Using VASP, the minimum direct gap, density and volume per atom of 12 crystals that contain sulfur were calculated with r2SCAN+D3(BJ). The results are tabulated below. The mean atomic mass is not a calculated result. It follows directly from the chemical formula.

| crystal | structure | mean atomic mass (u) | minimum direct gap (eV) | density (g/cm³) | volume per atom (Å³) |
|---|---|---|---|---|---|
| GaHgSeS | P-6m2 | 95.3 | 0.21 | 5.94 | 26.64 |
| GaS | R-3m | 50.9 | 2.09 | 3.93 | 21.51 |
| HfS2 | R-3m | 80.9 | 2.36 | 5.92 | 22.67 |
| In2Se2S | P-3m1 | 83.9 | 1.07 | 5.61 | 24.84 |
| In4TeSeS2 | P3m1 | 91.2 | 0.61 | 5.16 | 29.38 |
| BeS | NiAs type | 20.5 | 4.07 | 2.81 | 12.15 |
| W3MoS8 | P-6m2 | 75.3 | 1.54 | 6.97 | 17.94 |
| Pd3P2S8 | P-3m1 | 49.1 | 1.82 | 3.59 | 22.69 |
| HfPtS4 | C2/m | 83.6 | 1.08 | 6.70 | 20.74 |
| WS3 | P4/ncc | 70.0 | 1.08 | 4.86 | 23.92 |
| Sb2S3 | P-3m1 | 67.9 | 0.62 | 4.61 | 24.48 |
| Hf2TiSe3S3 | Cm | 82.0 | 0.56 | 6.01 | 22.67 |

- The minimum direct gap ranges from 0.21 eV for GaHgSeS to 4.07 eV for BeS.
- Crystals with a larger minimum direct gap mostly have a lower mean atomic mass.
- One exception is given by HfS2 and Sb2S3, with values of minimum direct gap of 2.36 eV and 0.62 eV and values of mean atomic mass of 80.9 u and 67.9 u. Here the crystal with the larger minimum direct gap, HfS2, has the higher mean atomic mass.
- The mean minimum direct gap is 0.61 eV for the 4 crystals that contain selenium and 1.83 eV for all others.